We calculated the effective electron mass, density and minimum direct gap of 8 crystals that contain hafnium with PBE, using GPAW 26.7.0, and collect the results here.

```json
[
  {"crystal": "ZrHfO4", "structure": "P2_1/m", "electron mass (mₑ)": 0.91, "density (g/cm³)": 8.1, "minimum direct gap (eV)": 4.3},
  {"crystal": "Hf2SiGeO8", "structure": "I-4", "electron mass (mₑ)": 1.24, "density (g/cm³)": 7.8, "minimum direct gap (eV)": 4.6},
  {"crystal": "HfTiCd2O6", "structure": "R3", "electron mass (mₑ)": 0.43, "density (g/cm³)": 7.4, "minimum direct gap (eV)": 2.4},
  {"crystal": "ZrHfSi2O8", "structure": "Cmm2", "electron mass (mₑ)": 1.99, "density (g/cm³)": 6.0, "minimum direct gap (eV)": 2.9},
  {"crystal": "HfSi2GeO8", "structure": "I-4m2", "electron mass (mₑ)": 0.35, "density (g/cm³)": 5.7, "minimum direct gap (eV)": 1.3},
  {"crystal": "HfTl2As2S6", "structure": "P-3", "electron mass (mₑ)": 1.09, "density (g/cm³)": 5.3, "minimum direct gap (eV)": 1.9},
  {"crystal": "HfSi3GeSnN8", "structure": "Pm", "electron mass (mₑ)": 0.37, "density (g/cm³)": 5.1, "minimum direct gap (eV)": 2.0},
  {"crystal": "Zr3HfS8", "structure": "P-42m", "electron mass (mₑ)": 0.44, "density (g/cm³)": 4.8, "minimum direct gap (eV)": 0.9}
]
```

In this table, ZrHfO4 has the highest density, at 8.1 g/cm³, and Zr3HfS8 the lowest, at 4.8 g/cm³. The density and the minimum direct gap tend to move in the same direction here, so crystals with a higher density generally have a larger minimum direct gap. The trend does not hold for HfSi2GeO8 and HfSi3GeSnN8. With 5.7 g/cm³ against 5.1 g/cm³, HfSi2GeO8 has the higher density, and still its minimum direct gap, at 1.3 eV, is smaller than that of HfSi3GeSnN8, at 2.0 eV. Averaged over the 5 crystals that contain oxygen, the density is 7.0 g/cm³. For the rest of the table it is 5.1 g/cm³.